In MACE 0.3.16, we ran MACE-MPA-0 calculations on 7 crystals that contain oxygen. The table holds the resulting mean nearest-neighbour distance and density.

\begin{tabular}{lrrr}
\hline
crystal & structure & mean nearest-neighbour distance (Å) & density (g/cm³) \\
\hline
GeSiO3 & Amm2 & 1.77 & 3.9 \\
TaNb3Ga4O16 & I-42m & 1.99 & 5.4 \\
GaInO3 & I4/mcm & 2.01 & 6.9 \\
TiCdAg2O4 & P-3m1 & 2.08 & 6.5 \\
CoPb2TeO6 & Fm-3m & 2.15 & 8.7 \\
Zr2Si2SO7 & Cm & 1.76 & 4.2 \\
FeSbO4 & I-4m2 & 2.00 & 5.2 \\
\hline
\end{tabular}

As a tendency, a crystal with a larger mean nearest-neighbour distance also has a higher density. GeSiO3 and Zr2Si2SO7 go against this tendency. The mean nearest-neighbour distance is 1.77 Å for GeSiO3 and 1.76 Å for Zr2Si2SO7, so it is larger for GeSiO3, but the density of GeSiO3 is lower: 3.9 g/cm³ compared with 4.2 g/cm³. With 8.7 g/cm³, the density of CoPb2TeO6 is the highest in this table. The density of GeSiO3, 3.9 g/cm³, is the lowest.